This table gives calculated effective hole mass and minimum direct gap of 11 crystals of space group R3 that contain oxygen. The calculations were done with PBE in SIESTA 5.4.2. Structure relaxation had been done beforehand with PBEsol. Unlike the other values, the mean atomic mass comes directly from the formula.

\begin{tabular}{lrrr}
\hline
crystal & hole mass (mₑ) & mean atomic mass (u) & minimum direct gap (eV) \\
\hline
SiGeSn2O6 & 0.50 & 43.41 & 3.086 \\
ScAlO3 & 1.26 & 23.99 & 4.569 \\
LiTaNbHO6 & 1.66 & 37.78 & 3.214 \\
In3SbO6 & 1.87 & 56.22 & 1.727 \\
LiTi2BiO6 & 1.97 & 40.76 & 2.817 \\
ScGaIn2O6 & 2.04 & 44.03 & 2.604 \\
MgCdSn2O6 & 2.23 & 47.01 & 1.832 \\
LuAl3O6 & 2.30 & 35.19 & 5.169 \\
In3BiO6 & 2.32 & 64.94 & 2.333 \\
In3AsO6 & 2.38 & 51.54 & 2.203 \\
NaLiTa2O6 & 2.61 & 48.78 & 3.332 \\
\hline
\end{tabular}

The minimum direct gap ranges from 1.727 eV for In3SbO6 to 5.169 eV for LuAl3O6. Mean atomic mass and minimum direct gap mostly change in opposite directions, with higher mean atomic masses going along with smaller minimum direct gaps.

The trend does not always hold. NaLiTa2O6 has a higher mean atomic mass than LiTi2BiO6 (48.78 u against 40.76 u), yet its minimum direct gap is larger: 3.332 eV compared with 2.817 eV. The 4 crystals that contain indium have a mean minimum direct gap of 2.217 eV, the others one of 3.431 eV.